# Computed band gaps of crystals of two elements

Calculated here with HSE06 in PySCF: band gaps of 14 crystals of two elements, one row per crystal. For the structures, a prior rev-vdW-DF2 relaxation was used. The mean atomic mass is not a calculated result but follows directly from the formula.

```
crystal    structure  band gap (eV)  mean atomic mass (u)
GeTe       rock salt           0.51                 100.1
BAs            P-6m2           0.85                  42.9
GeSe            Pnma           1.16                  75.8
WTe2        P6_3/mmc           1.20                 146.3
WSe2        P6_3/mmc           1.44                 113.9
WSe2             R3m           1.49                 113.9
WS2              R3m           1.56                  82.7
BP          wurtzite           1.90                  20.9
SnO           Cmc2_1           2.08                  67.4
GaN            P-6m2           2.43                  41.9
AlN            P-6m2           2.87                  20.5
AlN         P6_3/mmc           2.88                  20.5
BN          P6_3/mmc           4.78                  12.4
BN       zinc blende           5.89                  12.4
```

As a rule, though with exceptions, the mean atomic mass is lower in crystals whose band gap is larger. Compared with BAs, WSe2 (R3m) has a larger band gap, 1.49 eV against 0.85 eV, and nevertheless a higher mean atomic mass, 113.9 u against 42.9 u.